**Computed volume per atom, band gap and effective electron mass across crystals of space group C2/m that contain oxygen**

This table brings together the volume per atom, band gap and effective electron mass of 7 crystals of space group C2/m that contain oxygen. The numbers come from calculations with revPBE in SIESTA 5.4.2. Mean atomic masses are included for reference. They come from the formulas, not from the calculations.

| crystal | mean atomic mass (u) | volume per atom (Å³) | band gap (eV) | electron mass (mₑ) |
|---|---|---|---|---|
| MgSiO3 | 20 | 9.7 | 4.050 | 0.368 |
| Al2Ga2SnO8 | 34 | 11.7 | 2.214 | 0.309 |
| ZnSiO3 | 28 | 10.0 | 2.677 | 0.308 |
| In2SiGeO7 | 40 | 13.3 | 1.879 | 0.274 |
| Mg3ZnCd2O6 | 38 | 11.4 | 1.379 | 0.215 |
| In2Ge2O7 | 44 | 14.0 | 1.410 | 0.206 |
| Mg2ZnCd3O6 | 46 | 12.0 | 0.655 | 0.168 |

Sorting the table by volume per atom shows that the mean atomic mass mostly increases along with it, in the sense that a larger volume per atom tends to go with a higher mean atomic mass. An exception to this trend shows up with Al2Ga2SnO8 and Mg3ZnCd2O6. Although Al2Ga2SnO8 has the larger volume per atom of the two (11.7 Å³ against 11.4 Å³), its mean atomic mass is lower, at 34 u against 38 u. The largest volume per atom belongs to In2Ge2O7 and the smallest volume per atom to MgSiO3, with 14.0 Å³ and 9.7 Å³ respectively.